## Calculated change in volume per atom and distance to the site's neighbours of selenium-doped crystals

All of the numbers in the following table come from calculations with r2SCAN, run in VASP 6.6.1. They give the change in volume per atom and distance to the site's neighbours of 10 selenium-doped crystals.

| crystal | crystal structure | defect | change in volume (%) | mean distance to neighbours (Å) |
|---|---|---|---|---|
| K3Bi | P6_3/mmc | Se-doped, cell of 24 atoms | -0.845 | 3.838 |
| AlIn2Sb2As | P3m1 | Se-doped, cell of 24 atoms | -0.606 | 2.714 |
| GaIn2Sb2As | P3m1 | Se-doped, cell of 24 atoms | -0.467 | 2.727 |
| GaSb | zinc blende | Se-doped, cell of 32 atoms | 0.015 | 2.621 |
| Ga3InAs4 | P3m1 | Se-doped, cell of 48 atoms | 0.534 | 2.585 |
| Ga5InSb4As2 | P3m1 | Se-doped, cell of 36 atoms | 0.906 | 2.667 |
| In2O3 | R-3c | Se-doped, cell of 40 atoms | 1.163 | 2.172 |
| In3As2P | Pmm2 | Se-doped, cell of 24 atoms | 2.523 | 2.751 |
| Hf4C3N | Pm-3m | Se-doped, cell of 32 atoms | 3.609 | 2.508 |
| YB4 | P4/mbm | Se-doped, cell of 40 atoms | 4.584 | 2.093 |

Of all the crystals listed, Se-doped YB4 has the largest change in volume per atom (4.584 %) and Se-doped K3Bi the smallest (-0.845 %). In most cases, the crystal with the larger distance to the site's neighbours of a pair is also the one whose change in volume per atom is smaller, so one property tends to fall as the other rises. The comparison of Se-doped In3As2P with Se-doped GaSb goes against the trend. Although Se-doped In3As2P has the larger distance to the site's neighbours of the two, 2.751 Å rather than 2.621 Å, its change in volume per atom is larger: 2.523 % against 0.015 %. A similar distance to the site's neighbours does not guarantee a similar change in volume per atom, as Se-doped GaIn2Sb2As and Se-doped In3As2P show. With 2.727 Å and 2.751 Å, their distance to the site's neighbours hardly differs, but the change in volume per atom is -0.467 % and 2.523 % respectively.